## Computed longitudinal speed of sound and transverse speed of sound, crystals that contain aluminium

The table below lists the longitudinal speed of sound and transverse speed of sound of 11 crystals that contain aluminium, which I calculated with CHGNet 0.3.0 in the chgnet package.

```
crystal,longitudinal speed of sound (km/s),transverse speed of sound (km/s)
Al2O3 (R3m),9.504,5.0
Y2AlN3 (Immm),7.252,3.7
AlGaIn2N4 (Pm),5.775,2.8
ScAl2 (cubic Laves),5.370,2.0
K2NaAlF6 (Fm-3m),5.075,2.9
AlIr (CsCl type),4.776,2.1
AlAs (wurtzite),4.579,1.8
LaAl2 (cubic Laves),4.066,1.6
DyAl2 (cubic Laves),3.992,1.4
GaAlAs2 (P-4m2),3.902,1.5
AlSb (wurtzite),3.777,1.4
```

As a rule in this table, a higher longitudinal speed of sound goes together with a higher transverse speed of sound. An exception is AlGaIn2N4: its longitudinal speed of sound is higher than that of K2NaAlF6 (5.775 km/s against 5.075 km/s), yet its transverse speed of sound is lower (2.8 km/s against 2.9 km/s).